Overview of the calculated change in volume per atom, substitution energy and density of states near the Fermi level of aluminium-doped crystals

Calculations with r2SCAN, carried out in the unnamed plane-wave code, provided the change in volume per atom, substitution energy and density of states near the Fermi level of the 17 aluminium-doped crystals given in the table.

| crystal | crystal structure | defect | change in volume (%) | substitution energy (eV) | DOS within 0.4 eV of the Fermi level (states/eV per atom) |
|---|---|---|---|---|---|
| In2Ni3Se2 | R-3m | Al-doped, cell of 28 atoms | 1.94 | 0.133 | 0.427 |
| Sr2Ni2SiGe | Pmm2 | Al-doped, cell of 24 atoms | 0.73 | 0.900 | 0.764 |
| Ti3SiC2 | P6_3/mmc | Al-doped, cell of 48 atoms | 0.61 | 0.292 | 0.293 |
| W2Mo3Si3 | Ibam | Al-doped, cell of 32 atoms | 0.56 | 0.476 | 0.541 |
| Y2ZnPt | P4/mmm | Al-doped, cell of 32 atoms | 0.37 | −0.093 | 0.532 |
| Ba3Zn2Au2P4 | P-3m1 | Al-doped, cell of 44 atoms | 0.12 | −0.005 | 0.217 |
| Ti4Co7Ge6 | Im-3m | Al-doped, cell of 34 atoms | −0.01 | −0.066 | 0.669 |
| Ga2Mo2C | P6_3/mmc | Al-doped, cell of 40 atoms | −0.06 | 0.013 | 0.399 |
| Fe | fcc | Al-doped, cell of 27 atoms | −0.15 | −0.853 | 0.814 |
| LaHg | P4/mmm | Al-doped, +3% biaxial strain in the (001) plane, cell of 32 atoms | −0.15 | 0.402 | 1.061 |
| Ti3VSi2Ge2 | Pmmm | Al-doped, cell of 32 atoms | −0.36 | −0.047 | 0.604 |
| Nb | bcc | Al-doped, cell of 32 atoms | −0.59 | −0.860 | 1.279 |
| La3Co4Sn13 | Pm-3n | Al-doped, cell of 40 atoms | −0.62 | 0.304 | 0.378 |
| FeNi4Pd2Pt | P4mm | Al-doped, cell of 32 atoms | −0.75 | −1.481 | 0.843 |
| Ir5Sn7 | I4mm | Al-doped, cell of 36 atoms | −0.86 | −0.654 | 0.364 |
| InNi | CsCl type | Al-doped, cell of 32 atoms | −1.23 | −0.775 | 0.457 |
| NiCu2SnSe4 | I-4 | Al-doped, cell of 32 atoms | −1.64 | −1.248 | 0.649 |

The substitution energies and changes in volume per atom in the table are broadly correlated: crystals with a higher substitution energy mostly show a larger change in volume per atom. Counter to this tendency, the change in volume per atom of Al-doped La3Co4Sn13 (−0.62 %) is smaller than that of Al-doped Y2ZnPt (0.37 %), even though the substitution energy of Al-doped La3Co4Sn13 is higher (0.304 eV vs −0.093 eV). An additional case in which the trend is not obeyed is given by Al-doped LaHg and Al-doped Ba3Zn2Au2P4. Of the two, the higher substitution energy is found for Al-doped LaHg, at 0.402 eV versus −0.005 eV, while the change in volume per atom of Al-doped LaHg is smaller, at −0.15 % versus 0.12 %. Of the crystals listed, Al-doped In2Ni3Se2 has the largest change in volume per atom (1.94 %) and Al-doped NiCu2SnSe4 the smallest change in volume per atom (−1.64 %).